Listed: 12 crystals with the half-Heusler structure, with their net spin moment per atom and Fermi velocity from r2SCAN calculations in VASP 6.6.1.

\begin{tabular}{lrr}
\hline
crystal & net moment per atom (μB) & mean Fermi velocity (×10⁵ m/s) \\
\hline
VPtSi & 0.3 & 1.822 \\
AlCoCu & 0.5 & 2.632 \\
TmNiP & 0.6 & 0.379 \\
VNiAs & 0.7 & 1.474 \\
ErNiSb & 1.0 & 0.193 \\
ErAlAu & 1.1 & 2.291 \\
HoPtSb & 1.3 & 0.935 \\
MnPtSn & 1.3 & 6.767 \\
MnPtP & 1.4 & 5.752 \\
MnNiSb & 1.4 & 7.776 \\
MnPtAs & 1.4 & 6.943 \\
MnPtSb & 1.4 & 8.151 \\
\hline
\end{tabular}

Fermi velocity and net spin moment per atom mostly rise together: a higher Fermi velocity usually means a larger net spin moment per atom. This does not hold for VPtSi and ErNiSb. The Fermi velocity of VPtSi, 1.822 ×10⁵ m/s, exceeds the 0.193 ×10⁵ m/s of ErNiSb, but the net spin moment per atom of VPtSi is smaller: 0.3 μB against 1.0 μB.